The elastic constant C33, elastic constant C13 and volume per atom of 8 crystals of two elements, calculated at the PET-OMat-S level with UPET 0.3.1, are listed in the table.

| crystal | C33 (GPa) | C13 (GPa) | volume per atom (Å³) |
|---|---|---|---|
| TaB2 (P6/mmm) | 406.7 | 197 | 9.2 |
| Co5Cu3 (P-6m2) | 306.5 | 91 | 11.2 |
| InNi3 (I4/mmm) | 187.3 | 142 | 13.0 |
| NiCu4 (R-3m) | 272.4 | 94 | 11.5 |
| Co3Au5 (P4mm) | 153.4 | 132 | 15.4 |
| MnAl2 (P4/mmm) | 256.1 | 36 | 16.0 |
| Ru3W2 (R-3m) | 482.5 | 180 | 14.8 |
| Al3Sb (I4/mmm) | 63.3 | 39 | 20.0 |

A higher elastic constant C33 is generally accompanied by a smaller volume per atom, although the trend is not strict. One counterexample is found in Ru3W2, whose elastic constant C33 is higher than that of Co5Cu3 (482.5 GPa against 306.5 GPa) while its volume per atom is larger (14.8 Å³ against 11.2 Å³). The upper end of the volume per atom range is occupied by Al3Sb (20.0 Å³) and the lower end by TaB2 (9.2 Å³).